### Mean nearest-neighbour distance and density across crystals of space group C2/m

The table below lists the mean nearest-neighbour distance and density of 10 crystals of space group C2/m, calculated with MACE-MPA-0 in MACE 0.3.16. Mean atomic masses were not computed in this study but derived from the formulas.

\begin{tabular}{lrrr}
\hline
crystal & mean nearest-neighbour distance (Å) & mean atomic mass (u) & density (g/cm³) \\
\hline
Sc4GeO8 & 1.9876 & 29.27 & 3.94 \\
Zr2TiGeO8 & 1.9701 & 35.91 & 5.08 \\
Al2Cu3 & 2.5596 & 48.92 & 6.26 \\
BaCa5 & 3.9573 & 56.29 & 2.06 \\
Hf2VWO8 & 2.0393 & 59.98 & 8.11 \\
GeSn & 2.7666 & 95.67 & 6.70 \\
AlPb & 3.0007 & 117.09 & 7.68 \\
Pb5Te3Se2 & 3.1442 & 157.67 & 7.84 \\
Au4Mo & 2.8400 & 176.77 & 16.88 \\
Hg & 3.4585 & 200.59 & 11.07 \\
\hline
\end{tabular}

- At the two ends of the density range stand Au4Mo, at the top with 16.88 g/cm³, and BaCa5, at the bottom with 2.06 g/cm³.
- Sorting the table by mean atomic mass shows the density mostly increasing along with it.
- The rule does not hold for every pair. Although BaCa5 has the higher mean atomic mass (56.29 u, compared with 35.91 u for Zr2TiGeO8), its density of 2.06 g/cm³ is lower than the 5.08 g/cm³ of Zr2TiGeO8.
- BaCa5 is less dense than Zr2TiGeO8 even though its atoms are heavier. The reason is the volume per atom: 45.4 Å³ for BaCa5 against 11.7 Å³ for Zr2TiGeO8.